### Calculated Poisson's ratio, minimum optical phonon frequency and transverse speed of sound for crystals of space group Imm2

The data cover 9 crystals of space group Imm2. For each one the table gives the Poisson's ratio, minimum optical phonon frequency and transverse speed of sound. We calculated them with PET-MAD-S 1.6, using UPET 0.3.1.

```
crystal     Poisson's ratio  min. optical phonon at Γ (cm⁻¹)  transverse speed of sound (km/s)
TiMoN2                 0.18                           238.81                               5.3
VMoN2                  0.23                           256.98                               4.8
HfTi4CN4               0.24                           132.87                               4.7
NbVP2                  0.23                           196.46                               4.4
TaNbCN                 0.25                           126.40                               3.8
BaGe6N8                0.24                            68.49                               3.7
GaIn2P3                0.27                            71.20                               2.8
GaIn2As3               0.28                            57.94                               2.3
Zn3Hg2SeS4             0.35                            16.98                               1.9
```

Sorting by minimum optical phonon frequency roughly sorts by transverse speed of sound too. Crystals with a higher minimum optical phonon frequency mostly have a higher transverse speed of sound. VMoN2 is an exception. Its minimum optical phonon frequency is higher than that of TiMoN2 (256.98 cm⁻¹ against 238.81 cm⁻¹). Yet its transverse speed of sound is lower: 4.8 km/s against 5.3 km/s.

Mean minimum optical phonon frequency: 164.71 cm⁻¹ for the 5 crystals that contain nitrogen, 85.64 cm⁻¹ for the others. The minimum optical phonon frequency is highest for VMoN2 and lowest for Zn3Hg2SeS4. The values are 256.98 cm⁻¹ and 16.98 cm⁻¹.